Below are the elastic constant C12 and Debye temperature of 8 crystals that contain iron. All values come from calculations with PET-OMAD-S in UPET.

| crystal | structure | C12 (GPa) | elastic Debye temperature (K) |
|---|---|---|---|
| VAlFe2 | Heusler | 136.9 | 635.0 |
| Mg2FeH6 | Fm-3m | 30.2 | 795.1 |
| VFeSb | half-Heusler | 103.5 | 312.2 |
| Sr2FeH6 | Fm-3m | 24.4 | 415.7 |
| VGaFe2 | Heusler | 163.4 | 549.4 |
| FeTe2 | Pa-3 | 49.8 | 364.8 |
| BaFe2As2 | I4/mmm | 31.3 | 297.4 |
| FeS2 | Pa-3 | 50.7 | 697.4 |

Of all entries, VGaFe2 shows the highest elastic constant C12 and Sr2FeH6 the lowest, with 163.4 GPa and 24.4 GPa respectively. For these crystals, knowing the Debye temperature says little about the elastic constant C12. The 3 crystals that contain vanadium have a mean elastic constant C12 of 134.6 GPa, the others one of 37.3 GPa.